**Crystals of space group R3 that contain tin: band gap and lattice parameter c**

Below are band gap and lattice parameter c of 8 crystals of space group R3 that contain tin. All values were calculated in SIESTA with PBE.

| crystal | band gap (eV) | c (Å) |
|---|---|---|
| Mg2SiSnO6 | 3.0 | 13.793 |
| Mg2TiSnO6 | 2.9 | 14.171 |
| MgTiCdSnO6 | 2.3 | 14.546 |
| ZnCdSn2O6 | 0.9 | 14.631 |
| TiCd2SnO6 | 1.9 | 15.113 |
| CuAuSn2 | 0.0 | 16.045 |
| CoAuSn2 | 0.0 | 16.070 |
| NiAuSn2 | 0.0 | 16.169 |

On the whole, the lattice parameter c is smaller where the band gap is larger. Compared with ZnCdSn2O6, TiCd2SnO6 has the larger band gap (1.9 eV against 0.9 eV), yet its lattice parameter c of 15.113 Å is larger than the 14.631 Å of ZnCdSn2O6. Mean band gap: 2.2 eV for the 5 crystals that contain oxygen, 0.0 eV for the rest.